**Crystals that contain magnesium compared by volume per atom and bulk modulus**

This table holds calculated values of volume per atom and bulk modulus for 14 crystals that contain magnesium. The calculations used PET-OMAD-S and were run in UPET 0.3.1. The mean atomic mass is not a result of the calculations. It follows directly from the formula.

| crystal | structure | volume per atom (Å³) | mean atomic mass (u) | bulk modulus (GPa) |
|---|---|---|---|---|
| Mg3SiGe2N6 | P31m | 11.60 | 27.5 | 142.95 |
| MgZn2N2 | P-3m1 | 10.78 | 36.6 | 137.86 |
| MgBeSe2 | P3m1 | 21.27 | 47.8 | 56.71 |
| Mg3Zn4HgS8 | R3m | 21.13 | 49.5 | 64.79 |
| CaMg2BiN | P4/mmm | 18.91 | 62.3 | 70.61 |
| Mg4Te3S | Cm | 30.25 | 64.0 | 37.93 |
| Mg4Cd2Te3Se2S | Cm | 29.43 | 74.6 | 41.50 |
| Sr3MgSe4 | Pm-3m | 27.86 | 75.4 | 46.25 |
| Mg2Zn2Te3Se | Pm | 28.95 | 80.1 | 42.04 |
| Y3Mg3Ag2Hg | Amm2 | 22.82 | 84.0 | 54.38 |
| MgPdSb | half-Heusler | 20.51 | 84.2 | 84.01 |
| MgSnTeSe | R3m | 25.99 | 87.4 | 47.37 |
| Mg2ZnHgTe3Se | Pm | 30.58 | 97.0 | 40.49 |
| Y3MgTl2 | P-3m1 | 25.96 | 116.6 | 55.44 |

Of all entries, Mg3SiGe2N6 has the highest bulk modulus, 142.95 GPa, and Mg4Te3S the lowest, 37.93 GPa. The table shows a tendency for the bulk modulus to drop as the volume per atom rises. Mg3SiGe2N6 and MgZn2N2 go against this tendency. Mg3SiGe2N6 has the larger volume per atom (11.60 Å³ against 10.78 Å³), yet its bulk modulus, 142.95 GPa, is higher than that of MgZn2N2, 137.86 GPa. Among the 3 crystals that contain nitrogen, the bulk modulus averages 117.14 GPa. Outside this group the average is 51.90 GPa.